Calculations with MACE-MPA-0 in MACE 0.3.16 gave the density and mean nearest-neighbour distance of the 10 crystals that contain oxygen shown below.

| crystal | density (g/cm³) | mean nearest-neighbour distance (Å) |
|---|---|---|
| ZrGeSn2O8 (I-4) | 6.488 | 1.951 |
| Ca2CrReO6 (Fm-3m) | 5.745 | 2.117 |
| ZnGeO3 (Cm) | 5.407 | 1.856 |
| Y4Ti2MnCuO12 (P-1) | 5.284 | 2.035 |
| TiNbO4 (I-4m2) | 4.531 | 2.012 |
| Ca4PdO6 (R-3c) | 4.185 | 2.187 |
| LaY3B4O12 (R32) | 4.100 | 1.573 |
| Ca3SbPO8 (R3m) | 3.772 | 1.851 |
| Na4Br2O (I4/mmm) | 2.834 | 2.477 |
| SiO2 (Cc) | 2.102 | 1.621 |

The mean nearest-neighbour distance ranges from 1.573 Å for LaY3B4O12 to 2.477 Å for Na4Br2O. Within this set, the mean nearest-neighbour distance does not follow the density in any recognizable way.